Crystals of space group Pmn2_1 that contain germanium: formation energy, density of states near the Fermi level and volume per atom

Below are the formation energy, density of states near the Fermi level and volume per atom of 14 crystals of space group Pmn2_1 that contain germanium. We calculated them with r2SCAN, using VASP. Mean atomic mass comes from the chemical formula alone. No calculation was needed for it.

| crystal | formation energy (eV/atom) | mean atomic mass (u) | DOS within 0.2 eV of the Fermi level (states/eV per atom) | volume per atom (Å³) |
|---|---|---|---|---|
| InPd2Ge | −0.4828 | 100.07 | 0.3 | 17.589 |
| CoPtSiGe | −0.4281 | 88.68 | 0.2 | 14.011 |
| Pt2SiGe | −0.5817 | 122.72 | 0.2 | 15.754 |
| HfPtGe2 | −0.5300 | 129.71 | 0.3 | 17.828 |
| CoNiGe2 | −0.2041 | 65.72 | 0.3 | 13.053 |
| TiNiGe2 | −0.3096 | 62.95 | 0.4 | 14.728 |
| NiPtGe2 | −0.3661 | 99.76 | 0.3 | 14.985 |
| PtIrSiGe | −0.6073 | 122.00 | 0.1 | 15.255 |
| NiPtSiGe | −0.4749 | 88.62 | 0.3 | 14.306 |
| TiNiSiGe | −0.3921 | 51.82 | 0.3 | 13.614 |
| TiCoSiGe | −0.3466 | 51.88 | 0.5 | 13.388 |
| Pd2GeSn | −0.4594 | 101.05 | 0.2 | 17.791 |
| Ti2SiGe | −0.7042 | 49.11 | 0.3 | 15.355 |
| PtIrGe2 | −0.4647 | 133.14 | 0.1 | 15.929 |

- The volume per atom ranges from 13.053 Å³ for CoNiGe2 to 17.828 Å³ for HfPtGe2.
- On the whole, a crystal with a higher mean atomic mass also has a larger volume per atom. This is a tendency, not a law.
- Compare CoPtSiGe and Ti2SiGe. CoPtSiGe has the higher mean atomic mass, 88.68 u against 49.11 u. But its volume per atom, 14.011 Å³, is smaller than the 15.355 Å³ of Ti2SiGe.
- For the 3 crystals that contain cobalt, the volume per atom averages 13.484 Å³. For all the others it averages 15.739 Å³.